Minimum direct gaps across crystals of three elements

For 6 crystals of three elements, PBE calculations in CP2K 2026.2 yield the minimum direct gaps shown in the table. Before these runs, PBEsol relaxes each crystal structure. The mean atomic mass does not come from the calculations. It follows directly from the formula.

| crystal | mean atomic mass (u) | minimum direct gap (eV) |
|---|---|---|
| VCu3Te4 (P-43m) | 94 | 0.911 |
| Al2InAs3 (P3m1) | 66 | 0.831 |
| Ba3B2P4 (P2_12_12_1) | 62 | 1.577 |
| TaVO5 (Pm) | 45 | 1.319 |
| Al3As2P (P3m1) | 44 | 2.218 |
| MgNb2O6 (Cmmm) | 34 | 2.319 |

MgNb2O6 tops the table in minimum direct gap with 2.319 eV. Al2InAs3 sits at the bottom with 0.831 eV. The mean atomic mass and the minimum direct gap mostly move in opposite directions across the table. Compare VCu3Te4 and Al2InAs3. The mean atomic mass of VCu3Te4 is higher, 94 u against 66 u, yet its minimum direct gap of 0.911 eV is larger than the 0.831 eV of Al2InAs3.